For 15 tungsten-doped crystals, we calculated distance to the site's neighbours, change in volume per atom, substitution energy and density of states near the Fermi level with r2SCAN, using the unnamed code. The results are given in the following table.

```
crystal   crystal structure                     defect  mean distance to neighbours (Å)  change in volume (%)  substitution energy (eV)  DOS within 0.4 eV of the Fermi level (states/eV per atom)
V5Mo                  P-3m1  W-doped, cell of 36 atoms                             2.62                   0.6                    -0.127                                                        1.3
AlRu              CsCl type  W-doped, cell of 32 atoms                             2.59                   0.8                     0.250                                                        0.7
Cu3SbSe4              I-42m  W-doped, cell of 32 atoms                             2.38                  -1.2                     0.302                                                        0.3
Ti2MoSi6               C222  W-doped, cell of 36 atoms                             2.65                   0.0                     0.407                                                        0.3
ScB2                 P6/mmm  W-doped, cell of 24 atoms                             2.46                  -3.2                     0.420                                                        0.2
VRh                  P4/mmm  W-doped, cell of 32 atoms                             2.69                   0.6                     0.547                                                        1.0
Fe                      bcc  W-doped, cell of 32 atoms                             2.52                  -0.1                     0.549                                                        0.7
Ti6TaVC4                 Cm  W-doped, cell of 24 atoms                             2.10                  -1.0                     1.069                                                        0.6
Zr2NbC2N              P-3m1  W-doped, cell of 24 atoms                             2.25                  -0.9                     1.529                                                        0.2
Zr2Ta5C7               C2/m  W-doped, cell of 28 atoms                             2.25                  -0.5                     1.909                                                        0.3
NbMoN2                P-6m2  W-doped, cell of 32 atoms                             2.18                  -0.4                     1.927                                                        0.4
VB2                  P6/mmm  W-doped, cell of 24 atoms                             2.33                   1.7                     1.960                                                        0.4
NbB2                 P6/mmm  W-doped, cell of 54 atoms                             2.43                  -0.3                     2.074                                                        0.3
HfB2                 P6/mmm  W-doped, cell of 24 atoms                             2.48                  -1.8                     2.881                                                        0.2
ZrPd7As2             I4/mmm  W-doped, cell of 50 atoms                             2.78                  -0.5                     4.186                                                        0.5
```

Among these crystals, W-doped VB2 has the largest change in volume per atom (1.7 %), while W-doped ScB2 has the smallest (-3.2 %). The change in volume per atom and the density of states near the Fermi level tend to rise together: a larger change in volume per atom usually comes with a higher density of states near the Fermi level. Against this trend, W-doped Ti2MoSi6 has a larger change in volume per atom than W-doped Ti6TaVC4 (0.0 % versus -1.0 %), and still the density of states near the Fermi level of W-doped Ti2MoSi6 is lower: 0.3 states/eV per atom against 0.6 states/eV per atom. Crystals that contain vanadium, of which there are 4, show a mean change in volume per atom of 0.5 %, while the other crystals average -0.7 %.

Defect energies here refer to neutral defects and to exchange of atoms with the pure elements.